# Crystals that contain nickel: Fermi velocity and density of states near the Fermi level

This table holds Fermi velocity and density of states near the Fermi level for 14 crystals that contain nickel. The calculations used LDA as implemented in VASP. The structures were relaxed beforehand with PBEsol. The mean atomic mass is not a calculated result. It follows from the formula.

```
crystal   structure  mean Fermi velocity (×10⁵ m/s)  mean atomic mass (u)  DOS within 0.2 eV of the Fermi level (states/eV per atom)
Ni2SbAs       P-6m2                             5.9                  78.5                                                      0.513
NiTe      NiAs type                             5.1                  93.1                                                      0.572
CoNiSbAs       P3m1                             4.7                  78.6                                                      0.621
NiW          P4/mmm                             4.0                 121.3                                                      0.918
NiCu           R-3m                             3.5                  61.1                                                      0.834
CoNiB2         Amm2                             3.4                  34.8                                                      0.512
FeNi        WC type                             2.9                  57.3                                                      1.148
VNi3         I4/mmm                             2.7                  56.8                                                      0.667
Fe2NiPt        Pmm2                             2.7                  91.4                                                      0.990
Fe2CoNi        Pmm2                             2.2                  57.3                                                      1.103
CoNiCuRu      I-4m2                             2.1                  70.6                                                      1.408
MnFeNi2       I-4m2                             2.1                  57.0                                                      1.600
Ni2Cu        I4/mmm                             1.9                  60.3                                                      1.859
AlCoNiRu      F-43m                             1.8                  61.4                                                      1.182
```

The highest Fermi velocity is found for Ni2SbAs (5.9 ×10⁵ m/s), the lowest Fermi velocity for AlCoNiRu (1.8 ×10⁵ m/s). In most cases, the crystal with the higher Fermi velocity has the lower density of states near the Fermi level. CoNiSbAs is an exception. Its Fermi velocity is higher than that of CoNiB2 (4.7 ×10⁵ m/s against 3.4 ×10⁵ m/s), but its density of states near the Fermi level is higher (0.621 states/eV per atom against 0.512 states/eV per atom).